The maximum shift of a host atom and maximum gap near the Fermi level of hydrogen vacancies

The following table contains the maximum shift of a host atom and maximum gap near the Fermi level of 11 hydrogen vacancies. These values were obtained by calculation with PBEsol, run in VASP.

| crystal | crystal structure | defect | max. shift of a host atom (Å) | max. gap near the Fermi level (eV) |
|---|---|---|---|---|
| AlHO2 | Pmn2_1 | H vacancy, cell of 31 atoms | 0.052 | 5.5 |
| NaHS | P2_1/m | H vacancy, cell of 35 atoms | 0.181 | 2.8 |
| SrHBr | P4/nmm | H vacancy, cell of 23 atoms | 0.035 | 2.5 |
| Ba2H3NO6 | P-62m | H vacancy, cell of 23 atoms | 0.155 | 2.0 |
| RbH | rock salt | H vacancy, cell of 31 atoms | 0.107 | 2.0 |
| RbMgH3 | cubic perovskite | H vacancy, cell of 39 atoms | 0.057 | 1.7 |
| CdGeH2O4 | Pm | H vacancy (site 2 of 2), cell of 31 atoms | 0.196 | 1.4 |
| CsKMnH6 | F-43m | H vacancy, cell of 35 atoms | 0.274 | 1.0 |
| Li2PtH4 | I4/mmm | H vacancy, cell of 27 atoms | 0.172 | 0.9 |
| LiSrH3 | cubic perovskite | H vacancy, cell of 39 atoms | 0.035 | 0.9 |
| AgH | wurtzite | H vacancy, cell of 35 atoms | 0.133 | 0.3 |

- The values did not reveal any clear connection between the maximum shift of a host atom and the maximum gap near the Fermi level.
- The 3 crystals that contain oxygen had a mean maximum gap near the Fermi level of 3.0 eV, compared with 1.5 eV for the others.
- The largest maximum gap near the Fermi level in the table was that of the H vacancy in AlHO2 (5.5 eV), and the smallest was that of the H vacancy in AgH (0.3 eV).